# Crystals that contain silicon compared by minimum optical phonon frequency, elastic constant C12 and volume per atom

Each row of the table belongs to one of 9 crystals that contain silicon and gives minimum optical phonon frequency, elastic constant C12 and volume per atom, calculated with PET-OMAD-S in UPET.

```
crystal     structure  min. optical phonon at Γ (cm⁻¹)  C12 (GPa)  volume per atom (Å³)
Si3Sn2Pb3         R3m                            18.40       31.2                30.803
Si2Ge2PbC        P3m1                            22.65       53.5                18.177
NbSi3C4          P3m1                            41.54       96.5                11.257
Si2GeSn         P-4m2                            77.24       28.2                23.959
Si9C              I-4                           171.71       63.7                17.525
Zn4Si3GeN8        P-4                           140.46      144.7                10.496
Ti3SiGe2     P6_3/mmc                            75.23       86.2                16.723
GaMoSi         P3_212                           112.68       76.1                14.036
Si4GeC5          P3m1                           128.89      105.6                10.650
```

A tendency is clear: where the elastic constant C12 is higher, the volume per atom is mostly smaller. Si3Sn2Pb3 runs against this: its elastic constant C12 is higher than that of Si2GeSn (31.2 GPa against 28.2 GPa), yet its volume per atom, 30.803 Å³, is larger than the 23.959 Å³ of Si2GeSn. With 144.7 GPa, Zn4Si3GeN8 has the highest elastic constant C12 in the table, while Si2GeSn has the lowest, 28.2 GPa.